# The density of states near the Fermi level, distance to the site's neighbours and change in volume per atom of point defects in crystals that contain platinum

This table gives calculated density of states near the Fermi level, distance to the site's neighbours and change in volume per atom for 13 point defects in crystals that contain platinum. The method is SCAN, and the program is VASP 6.6.1.

| crystal | crystal structure | defect | DOS within 0.4 eV of the Fermi level (states/eV per atom) | mean distance to neighbours (Å) | change in volume (%) |
|---|---|---|---|---|---|
| LaPt5 | P6/mmm | 10% Cu | 0.596 | 2.6013 | −1.6 |
| BaPt5 | P6/mmm | 25% La, −1.5% biaxial strain in the (0001) plane | 0.582 | 3.3552 | 0.1 |
| LuPtBi | half-Heusler | 25% Ni | 0.061 | 2.7785 | −2.3 |
| PtSi | Pnma | 25% Cu | 0.263 | 2.6059 | −2.3 |
| ZnAlPt6 | P4/mmm | Ge-doped, cell of 32 atoms | 0.556 | 2.7358 | 0.4 |
| LiPt2Sn | P6_3/mmc | In-doped, cell of 32 atoms | 0.396 | 3.0705 | 1.4 |
| Co3Ni4Pt | P4/mmm | 25% Cu | 0.854 | 2.5712 | 1.4 |
| Al4Ni3Pt | P4/mmm | 16.7% Ag | 0.348 | 2.5669 | 4.3 |
| Ti3Pt | Pm-3n | Hf-doped, cell of 32 atoms | 1.057 | 2.9332 | 1.0 |
| Ni2PtIrSi4 | Pm | 12.5% Pd, −1% biaxial strain in the (100) plane | 0.244 | 2.6144 | 0.9 |
| Co2NiPt | P3m1 | 25% Fe | 0.708 | 2.5894 | −2.5 |
| MnFe2Ni6Pt3 | Pmm2 | 16.7% Li | 0.517 | 2.5944 | 0.4 |
| HgPt2Se3 | P-3m1 | 25% Au | 0.244 | 2.6189 | 1.3 |

Knowing the density of states near the Fermi level of a crystal here says little about its distance to the site's neighbours. The distance to the site's neighbours ranges from 2.5669 Å for Al4Ni3Pt with 16.7% Ag to 3.3552 Å for BaPt5 with 25% La. A mean distance to the site's neighbours of 2.5873 Å holds for the 5 crystals that contain nickel, against 2.8374 Å for the rest.